Table of band gaps: crystals that contain oxygen

We ran SCAN calculations in VASP for 14 crystals that contain oxygen, and the table shows the resulting band gaps. Structure relaxation was done in an earlier step, using r2SCAN. Mean atomic masses are taken from the formulas and are not part of the calculated output.

| crystal | band gap (eV) | mean atomic mass (u) |
|---|---|---|
| BaSrNb2O6 (P4/mmm) | 0.000 | 50.68 |
| TiSi2O6 (C222) | 4.686 | 22.23 |
| WTeO6 (P6/mmm) | 0.634 | 50.93 |
| Ba2YCu3O8 (P4/mmm) | 0.000 | 48.73 |
| Ta3MoO6 (R3) | 0.000 | 73.48 |
| HfTi3O8 (C2/m) | 2.282 | 37.51 |
| PbO2 (rutile) | 0.000 | 79.73 |
| V2O5 (P2_1/c) | 1.941 | 25.98 |
| ZrTi2O6 (Immm) | 1.871 | 31.44 |
| TiWO5 (Pm) | 1.646 | 44.53 |
| HfTa2VO8 (C222) | 0.000 | 59.94 |
| ZrTi3O8 (P2/m) | 2.317 | 30.23 |
| Zr2GeO6 (I4/mmm) | 0.180 | 39.01 |
| RuO2 (Pa-3) | 0.000 | 44.36 |

As a rule of thumb for this set, the higher the mean atomic mass, the smaller the band gap, with some exceptions. One exception is WTeO6. Its mean atomic mass is higher than that of RuO2 (50.93 u against 44.36 u), yet its band gap is larger (0.634 eV against 0.000 eV). The mean band gap is 2.560 eV for the 5 crystals that contain titanium and 0.306 eV for all the others.